Fermi velocity and density of states near the Fermi level of crystals with the bcc structure

Each row of the table is one of 8 crystals with the bcc structure. The columns hold Fermi velocity and density of states near the Fermi level. These were obtained from calculations with WC+SOC in Elk 10.4.9. Before these calculations, the structures had been relaxed with PBEsol.

| crystal | mean Fermi velocity (×10⁵ m/s) | DOS within 0.2 eV of the Fermi level (states/eV per atom) |
|---|---|---|
| V | 4.091 | 1.728 |
| Cr | 5.384 | 0.680 |
| Ta | 5.968 | 1.360 |
| W | 7.940 | 0.439 |
| K | 8.127 | 0.751 |
| Na | 10.616 | 0.459 |
| Ag | 13.738 | 0.280 |
| In | 15.141 | 0.452 |

The Fermi velocity is highest for In (15.141 ×10⁵ m/s) and lowest for V (4.091 ×10⁵ m/s). As a rule, the density of states near the Fermi level is lower in crystals whose Fermi velocity is higher. Na and W are an example of an exception. Although the Fermi velocity of Na is higher, at 10.616 ×10⁵ m/s against 7.940 ×10⁵ m/s, its density of states near the Fermi level is higher, at 0.459 states/eV per atom against 0.439 states/eV per atom.